Here are 10 point defects in crystals that contain gallium. Their defect formation energy and maximum shift of a host atom were calculated with MACE-MPA-0 in MACE 0.3.16.

```
crystal    crystal structure                                                                                               defect  defect formation energy (eV)  max. shift of a host atom (Å)
Ga3AlN4                 Amm2                                                                         Al vacancy, cell of 31 atoms                           8.6                            0.3
ScGa3O6                   Cm                                                           Ga vacancy (site 2 of 3), cell of 29 atoms                           8.1                            0.5
GaAlN2                  P3m1                                                            N vacancy (site 6 of 6), cell of 47 atoms                           5.5                            0.1
Ga7InAs8                  Cm                                                           Ga vacancy (site 7 of 7), cell of 31 atoms                           2.3                            0.4
AlGaSbAs                Pmm2                                                                         Al vacancy, cell of 31 atoms                           1.8                            0.4
MgGa2GeN4                I-4                                                    Ge-on-Ga antisite (site 1 of 2), cell of 40 atoms                           1.0                            0.1
GaBP2                    R3m  Ga-on-P antisite (next to 3 B and 1 Ga), +1.6% biaxial strain in the (0001) plane, cell of 28 atoms                           0.5                            0.2
Al2GaP3                   Cm                                                    Ga-on-Al antisite (site 4 of 4), cell of 24 atoms                           0.4                            0.0
GaInAs2                  R3m                                                    In-on-Ga antisite (site 1 of 2), cell of 32 atoms                           0.2                            0.1
AlGa4Sb5                 R3m                                                    Al-on-Ga antisite (site 4 of 4), cell of 30 atoms                           0.0                            0.0
```

Where the defect formation energy is higher, the maximum shift of a host atom is mostly larger as well. One exception is the N vacancy in GaAlN2. Its defect formation energy is higher than that of the Al vacancy in AlGaSbAs (5.5 eV vs 1.8 eV), but its maximum shift of a host atom is smaller (0.1 Å vs 0.4 Å). Energies refer to neutral defects, and the pure elements serve as the reservoir for exchanged atoms.